For 7 crystals that contain tin, the formation energies below were calculated with PBE in SIESTA. Only the mean atomic mass is taken from the formula. The calculations do not supply it.

| crystal | mean atomic mass (u) | formation energy (eV/atom) |
|---|---|---|
| Si8GeSnPb2 (Cm) | 69.20 | 0.2599 |
| Si9Sn5 (R3m) | 60.45 | 0.1485 |
| AgPd2Sn (Heusler) | 109.86 | -0.3571 |
| Cu2AgAuSn4 (P3m1) | 113.35 | 0.0124 |
| GeSn3Te4 (Pm-3m) | 117.39 | -0.2355 |
| In3CuAu2PdSn (Pmm2) | 128.38 | -0.1875 |
| NiAg2Sn (Pmmn) | 98.29 | 0.0998 |

Si8GeSnPb2 has the highest formation energy in the table, 0.2599 eV/atom. AgPd2Sn has the lowest formation energy, -0.3571 eV/atom. Crystals with a higher formation energy mostly have a lower mean atomic mass. In3CuAu2PdSn breaks this tendency: its formation energy is higher than that of AgPd2Sn (-0.1875 eV/atom against -0.3571 eV/atom), yet its mean atomic mass is higher (128.38 u against 109.86 u).